The data set covers 12 films with (001) faces that contain germanium. For each crystal it gives mean nearest-neighbour distance, work function and surface energy, calculated with PBEsol using Quantum ESPRESSO.

| crystal | crystal structure | film | mean nearest-neighbour distance (Å) | work function (eV) | surface energy (J/m²) |
|---|---|---|---|---|---|
| GeC(001) | rock salt | 8.7 Å | 2.1157 | 4.5 | 0.84 |
| TiRuGe(001) | P4/nmm | 12.1 Å | 2.5802 | 3.9 | 1.04 |
| ZrGe(001) | rock salt | 5.4 Å | 2.7360 | 4.4 | 1.14 |
| ZrGe2(001) | Cmcm | 9.4 Å | 2.6315 | 4.3 | 1.41 |
| PdGe(001) | Pnma | 9.3 Å | 2.4867 | 4.6 | 1.47 |
| MnGe(001) | P2_13 | 7.0 Å | 2.4125 | 4.4 | 1.64 |
| GeO2(001) | I4_1/amd | 11.4 Å | 1.8850 | 6.7 | 1.89 |
| HfCuGe(001) | I4/mmm | 6.7 Å | 2.6465 | 3.7 | 1.91 |
| RuGe(001) | P2_13 | 9.7 Å | 2.4543 | 4.7 | 1.92 |
| Ru2SiGe(001) | P2_1 | 14.3 Å | 2.3957 | 4.6 | 2.46 |
| TiNiGe(001) | Pnma | 7.1 Å | 2.4258 | 4.0 | 2.59 |
| Ta3Si4Ge2(001) | C222 | 19.9 Å | 2.5612 | 4.3 | 2.63 |

The surface energy ranges from 0.84 J/m² for GeC(001) to 2.63 J/m² for Ta3Si4Ge2(001). In this table, surface energy and mean nearest-neighbour distance show no clear relation. Compare GeO2(001) with RuGe(001). Their surface energies nearly match, at 1.89 J/m² and 1.92 J/m². Their mean nearest-neighbour distances do not, at 1.8850 Å and 2.4543 Å.